A table of tantalum vacancies with outward shift of the neighbours, maximum shift of a host atom and density of states near the Fermi level

So we have 16 tantalum vacancies. For each, the table shows the outward shift of the neighbours, maximum shift of a host atom and density of states near the Fermi level, calculated with PBE. The code was GPAW.

| crystal | crystal structure | defect | mean outward shift of neighbours (Å) | max. shift of a host atom (Å) | DOS within 0.4 eV of the Fermi level (states/eV per atom) |
|---|---|---|---|---|---|
| HfTaC2 | R-3m | Ta vacancy, cell of 31 atoms | 0.06 | 0.1 | 0.231 |
| HfTaNbC3 | P3m1 | Ta vacancy, cell of 23 atoms | 0.06 | 0.1 | 0.283 |
| HfTa2C3 | P-3m1 | Ta vacancy, cell of 23 atoms | 0.06 | 0.1 | 0.252 |
| TaNb3C4 | P-6m2 | Ta vacancy, cell of 31 atoms | 0.06 | 0.1 | 0.355 |
| TaNbC2 | R-3m | Ta vacancy, cell of 27 atoms | 0.05 | 0.1 | 0.293 |
| TiTa3C4 | Pmmm | Ta vacancy (site 1 of 2), cell of 31 atoms | 0.05 | 0.1 | 0.271 |
| Ta3NbC4 | P4/mmm | Ta vacancy (site 2 of 2), cell of 31 atoms | 0.03 | 0.1 | 0.315 |
| TaC | rock salt | Ta vacancy, cell of 31 atoms | 0.02 | 0.1 | 0.320 |
| TiTaWC3 | Amm2 | Ta vacancy (site 1 of 2), cell of 23 atoms | 0.01 | 0.2 | 0.330 |
| Ta2Nb2C3 | R3m | Ta vacancy (3-fold site), cell of 27 atoms | -0.01 | 0.1 | 0.469 |
| TaSiAs | P4/nmm | Ta vacancy, cell of 23 atoms | -0.03 | 0.1 | 0.273 |
| TaCu | R-3m | Ta vacancy, cell of 31 atoms | -0.03 | 0.0 | 0.775 |
| Ta2VOs | Heusler | Ta vacancy, cell of 31 atoms | -0.03 | 0.1 | 0.881 |
| Ta2Si | antifluorite | Ta vacancy, cell of 23 atoms | -0.04 | 0.0 | 0.643 |
| Ta10Si3Ge3 | Fmm2 | Ta vacancy (next to 2 Ge, 3 Si and 6 Ta), cell of 31 atoms | -0.05 | 0.4 | 0.370 |
| TaGe2 | P6_222 | Ta vacancy, cell of 26 atoms | -0.06 | 0.1 | 0.347 |

Now compare the outward shift of the neighbours with the density of states near the Fermi level. A larger outward shift of the neighbours mostly comes with a lower density of states near the Fermi level. The trend isn't perfect. Compare the Ta vacancy in TaNb3C4 with the Ta vacancy in TaSiAs. Outward shift of the neighbours: 0.06 Å and -0.03 Å. Density of states near the Fermi level: 0.355 states/eV per atom and 0.273 states/eV per atom. So the Ta vacancy in TaNb3C4 has the larger outward shift of the neighbours, but its density of states near the Fermi level is higher. There are 10 crystals here that contain carbon. On average their outward shift of the neighbours is 0.04 Å, against -0.04 Å for the remaining ones.